### Density, formation energy and volume per atom across crystals of space group Pbca

For 7 crystals of space group Pbca, I ran PBEsol calculations in VASP 6.6.1 and collected the density, formation energy and volume per atom in the table below.

<table>
<tr><th>crystal</th><th>density (g/cm³)</th><th>formation energy (eV/atom)</th><th>volume per atom (Å³)</th></tr>
<tr><td>CdSb</td><td>6.84</td><td>−0.0054</td><td>28.420</td></tr>
<tr><td>ZnBi</td><td>8.67</td><td>0.1386</td><td>26.275</td></tr>
<tr><td>CdAs</td><td>6.66</td><td>−0.0395</td><td>23.367</td></tr>
<tr><td>ZnSn</td><td>6.75</td><td>0.1247</td><td>22.649</td></tr>
<tr><td>SnO2</td><td>6.53</td><td>−1.7184</td><td>12.768</td></tr>
<tr><td>NiP</td><td>6.08</td><td>−0.5282</td><td>12.254</td></tr>
<tr><td>GeO2</td><td>5.91</td><td>−1.7310</td><td>9.803</td></tr>
</table>

There is a tendency for the density to be higher where the volume per atom is larger. The trend breaks for CdSb and ZnBi. Although CdSb has the larger volume per atom of the two (28.420 Å³ and 26.275 Å³), its density is lower, at 6.84 g/cm³ against 8.67 g/cm³. To get density in g/cm³, take the mean atomic mass in u, divide by the volume per atom in Å³, and multiply by 1.6605. The volume per atom ranges from 9.803 Å³ for GeO2 up to 28.420 Å³ for CdSb.